For each of 6 films that contain oxygen, the following table gives the ionisation energy, band gap and electron affinity as calculated with B3LYP in the unnamed code. All crystal structures were relaxed beforehand with PBE.

```
crystal       crystal structure    film  ionisation energy (eV)  band gap (eV)  electron affinity (eV)
Zr3HfO8(010)               Immm  10.4 Å                     8.2           4.39                    3.78
TaAlN2O(010)                 Cc   9.2 Å                     5.9           2.66                    3.28
HfTiO4(100)                C2/m   6.1 Å                     6.7           3.76                    2.95
V2Cd2O7(110)               C2/m   5.5 Å                     8.5           4.36                    4.14
TiO2(001)                  Pnma  18.1 Å                     7.7           4.26                    3.48
CO2(001)               P4_12_12  12.7 Å                    10.7           7.94                    2.76
```

With 7.94 eV, CO2(001) shows the largest band gap in the table, while the smallest band gap, 2.66 eV, belongs to TaAlN2O(010). Moving to entries with a higher ionisation energy, one usually finds that the band gap is larger as well. This does not hold for V2Cd2O7(110) compared with Zr3HfO8(010). With a higher ionisation energy, 8.5 eV versus 8.2 eV, V2Cd2O7(110) nonetheless has a smaller band gap, 4.36 eV versus 4.39 eV.